Worked example: lattice parameter a and transverse speed of sound of crystals of space group P-43m that contain phosphorus

Here 10 crystals of space group P-43m that contain phosphorus are set out with their lattice parameter a and transverse speed of sound. None of these figures is measured: each was computed with GFN1-xTB in tblite 0.8.0.

| crystal | a (Å) | transverse speed of sound (km/s) |
|---|---|---|
| B4PN3 | 3.89 | 8.582 |
| B4P3N | 4.36 | 7.281 |
| B4AsP3 | 4.61 | 6.096 |
| B4As3P | 4.68 | 5.176 |
| B4SbP3 | 4.71 | 5.289 |
| AlB3P4 | 4.86 | 5.372 |
| GaB3P4 | 4.89 | 4.957 |
| Al4AsP3 | 5.55 | 3.659 |
| Al4SbP3 | 5.61 | 3.206 |
| In4P3N | 5.79 | 2.257 |

Of all the crystals listed, In4P3N has the largest lattice parameter a (5.79 Å) and B4PN3 the smallest (3.89 Å). Crystals with a higher transverse speed of sound tend, on the whole, to have a smaller lattice parameter a. This does not hold for every pair. Although the transverse speed of sound of AlB3P4 (5.372 km/s) is higher than that of B4As3P (5.176 km/s), the lattice parameter a of AlB3P4 is larger: 4.86 Å against 4.68 Å. The 7 crystals that contain boron have a mean lattice parameter a of 4.57 Å, while the others average 5.65 Å.